We use VASP to calculate, with HSE06, the band gaps of 8 crystals that contain indium. The table collects the results. The calculations start from crystal structures that PBE+D3(BJ) has already relaxed. The formula gives the mean atomic mass directly, independent of the calculations.

```
crystal     structure  mean atomic mass (u)  band gap (eV)
GaIn3Se4           Pm                  91.3            1.1
InSe        NiAs type                  96.9            0.0
GaInSeS           R3m                  73.9            1.3
Al2InN3         P-3m1                  35.1            2.6
InAgI4           P2/m                 121.7            1.3
InB3AsN3         Pmm2                  33.0            0.0
GaIn3Se2S2       P3m1                  79.5            1.3
In6Te5S            Cm                 113.2            0.8
```

Across the table, the mean atomic mass and the band gap vary without a clear pattern between them.